# Maximum gap near the Fermi level and change in volume per atom across point defects in crystals that contain scandium

Using VASP with PBEsol, the maximum gap near the Fermi level and change in volume per atom were calculated for 8 point defects in crystals that contain scandium, and the results are collected below.

```
crystal	crystal structure	defect	max. gap near the Fermi level (eV)	change in volume (%)
ScIn3O6	R3	Hg-doped, cell of 40 atoms	1.45	0.943
Sc3In2N5	C2/m	20% C	0.78	2.184
ScAl2InO6	R3	25% Si	2.52	-1.606
MgScSe2I	I-4m2	Mn-doped, cell of 25 atoms	1.15	-2.117
YSc2InN4	Pmm2	6.25% C, +2% biaxial strain in the (001) plane	0.36	0.244
Sc3GaN4	Pmmm	12.5% O	0.76	-0.604
Y3ScO6	R3	Hf-doped, cell of 30 atoms	4.44	-1.467
ScAlGa2O6	R3	8.33% N	2.80	1.216
```

No clear relation between change in volume per atom and maximum gap near the Fermi level is evident in this table. The change in volume per atom ranges from -2.117 % for Mn-doped MgScSe2I to 2.184 % for Sc3In2N5 with 20% C.